The table lists the maximum atomic spin moment and distance to the site's neighbours of 9 point defects in crystals that contain lithium, calculated with PBEsol in Quantum ESPRESSO.

| crystal | crystal structure | defect | max. spin moment of an atom (μB) | mean distance to neighbours (Å) |
|---|---|---|---|---|
| Li2O | antifluorite | Cd-doped, cell of 48 atoms | 0.1 | 2.29 |
| Li2HfVO4 | P4/mmm | 25% Ag | 1.6 | 2.29 |
| Li3NbO4 | I-43m | P-doped, cell of 32 atoms | 0.3 | 2.43 |
| Li2MnN2 | P-3m1 | O-doped, cell of 45 atoms | 2.4 | 2.00 |
| LiCl | Immm | S-doped, +1.6% biaxial strain in the (110) plane, cell of 32 atoms | 0.5 | 2.58 |
| LiCrO2 | R-3m | P-doped, cell of 28 atoms | 2.3 | 2.28 |
| LiVO2 | P4/mmm | Pd-doped, cell of 32 atoms | 1.2 | 2.15 |
| LiCSN | P6_3mc | 12.5% O | 0.2 | 1.21 |
| LiAuO2 | C2/c | 12.5% Co | 1.5 | 1.81 |

The distance to the site's neighbours ranges from 1.21 Å for LiCSN with 12.5% O to 2.58 Å for S-doped LiCl. The distance to the site's neighbours does not rise or fall with the maximum atomic spin moment in any consistent manner here.